## Density, mean nearest-neighbour distance, minimum optical phonon frequency and maximum zone-centre phonon frequency without LO shift across crystals of space group I4mm that contain oxygen

We calculated the density, mean nearest-neighbour distance, minimum optical phonon frequency and maximum zone-centre phonon frequency without LO shift of 15 crystals of space group I4mm that contain oxygen with SevenNet-0, using SevenNet 0.13.0, and collect the values below.

```
crystal         density (g/cm³)  mean nearest-neighbour distance (Å)  min. optical phonon at Γ (cm⁻¹)  max. phonon at Γ, no LO shift (cm⁻¹)
LuMgAlO4                    6.2                                 1.87                          -332.46                                 894.6
LaMgAlO4                    4.8                                 1.90                          -288.09                                 814.3
CaTiCuO4                    4.6                                 2.00                          -262.83                                 747.5
LuMgScO4                    6.4                                 1.94                          -246.65                                 861.8
LaMgScO4                    5.1                                 1.99                          -223.03                                 770.9
LaMgInO4                    6.2                                 2.03                          -178.16                                 731.9
HfTiGe2O6                   5.9                                 1.97                          -177.62                                 893.8
Mg2HfTiO6                   4.5                                 1.94                          -175.18                                 838.5
HfCdCu2O4                   8.2                                 2.09                          -132.20                                 510.0
ZrPtPb3O7                   9.3                                 2.17                          -129.82                                 662.1
Sr2CaHf2O7                  6.5                                 2.17                          -116.41                                 739.4
RuWO5                       4.9                                 1.87                           -94.40                                 945.4
Ba3SrZr2Nb2O12              6.0                                 2.25                           -76.88                                 753.8
HfSnPb2O6                   9.4                                 2.17                           -68.97                                 759.6
CeZnCuO4                    6.4                                 2.04                            78.54                                 487.7
```

As the mean nearest-neighbour distance grows, the maximum zone-centre phonon frequency without LO shift tends to fall, though not in every case. Ba3SrZr2Nb2O12 and CeZnCuO4 go against this tendency. Ba3SrZr2Nb2O12 has the larger mean nearest-neighbour distance (2.25 Å against 2.04 Å), yet its maximum zone-centre phonon frequency without LO shift, 753.8 cm⁻¹, is higher than that of CeZnCuO4, 487.7 cm⁻¹. In the phonon table, imaginary frequencies are written as negative numbers. Their presence means that this form of the structure is not stable. Whether each of these crystals can actually be made is not settled by such calculations, and some are known only on paper.